Crystals that contain arsenic: calculated band gaps

Using VASP with r2SCAN, I calculated the band gaps of 15 crystals that contain arsenic, as listed below. All structures had been relaxed with PBE first, and the calculations here were done on those. Unlike the other columns, the mean atomic mass came from the formula alone. Some of these crystals exist only on paper, and calculations like these did not tell whether all of them can be made.

| crystal | structure | band gap (eV) | mean atomic mass (u) |
|---|---|---|---|
| GaIn2Sb2As | Imm2 | 0.000 | 102.97 |
| AlGa4Sb3As2 | R3m | 0.000 | 82.10 |
| In2AsN | Pmn2_1 | 0.000 | 79.64 |
| Al2In2Sb2AsP | Pm | 0.315 | 79.13 |
| MnRuAs | P-62m | 0.000 | 76.98 |
| Sr2ZrAs4C | C2/m | 0.000 | 72.27 |
| SrNi2As2 | I4/mmm | 0.000 | 70.97 |
| Ga6As5P | P3m1 | 0.779 | 68.66 |
| Nb4AsP3 | C2 | 0.000 | 67.43 |
| GaAlAs2 | Cm | 1.393 | 61.64 |
| Ga2AsP | Pmn2_1 | 1.254 | 61.34 |
| Ta2SbAsO8 | Pnn2 | 3.276 | 57.21 |
| TaAsO4 | Pnna | 3.193 | 53.31 |
| CaBe2As2 | P-3m1 | 0.978 | 41.59 |
| CaBe2AsP | C2/m | 0.903 | 32.80 |

Crystals with a larger band gap mostly had a lower mean atomic mass. This did not hold for Al2In2Sb2AsP compared with Nb4AsP3. With a larger band gap of 0.315 eV against 0.000 eV, Al2In2Sb2AsP still had a higher mean atomic mass, 79.13 u against 67.43 u.